**Films that contain sulfur: mean nearest-neighbour distance, ionisation energy and band gap**

This table covers 16 films that contain sulfur. Its columns give the mean nearest-neighbour distance, ionisation energy and band gap, computed with PBEsol using GPAW.

```
crystal           crystal structure    film  mean nearest-neighbour distance (Å)  ionisation energy (eV)  band gap (eV)
ZnCd3Se2S2(010)                  Cm   8.3 Å                                 2.42                     6.0            1.8
LiGaS2(010)                  Pna2_1   3.9 Å                                 2.24                     6.6            3.1
AlTlSeS(11-20)                  R3m   5.5 Å                                 2.48                     5.4            2.0
Ge2SnS3(11-20)                 P3m1   3.8 Å                                 2.48                     4.9            1.1
GaCuSeS(11-20)                 P3m1   5.8 Å                                 2.31                     5.2            0.7
CdHgS2(11-20)                  P3m1   8.3 Å                                 2.48                     5.9            1.4
Ge3Sn2Te3S2(010)                 Cm   8.3 Å                                 2.67                     4.7            0.7
PbSnS2(110)                  P4/mmm   5.9 Å                                 2.59                     4.3            1.3
CdBiS2Cl(001)                  Pnma  18.8 Å                                 2.57                     5.0            0.9
Cu2SnS3(010)                     Cc  11.4 Å                                 2.28                     5.0            0.0
ZnS(11-20)                 wurtzite   7.6 Å                                 2.26                     6.2            2.7
InTlS2(11-20)              P6_3/mmc   5.7 Å                                 2.60                     4.8            1.0
Zn3SeS2(100)                   Imm2   5.8 Å                                 2.29                     5.9            2.2
ZnCd3Se3S(010)                   Cm   4.2 Å                                 2.41                     6.0            2.3
CdS(10-10)                NiAs type   6.6 Å                                 2.65                     5.6            0.9
Ge2TeS(010)                      Cm  10.0 Å                                 2.51                     4.7            0.5
```

- In the table, LiGaS2(010) has the highest ionisation energy. That value is 6.6 eV. At the other end sits PbSnS2(110), with 4.3 eV.
- Put the band gap next to the ionisation energy. Where the band gap is larger, the ionisation energy is mostly higher as well.
- PbSnS2(110) and GaCuSeS(11-20) break the pattern. The band gap of PbSnS2(110) is larger: 1.3 eV against 0.7 eV. But its ionisation energy is lower: 4.3 eV against 5.2 eV.
- 4 of the crystals contain tin. Their average ionisation energy comes to 4.7 eV. The other crystals average 5.6 eV.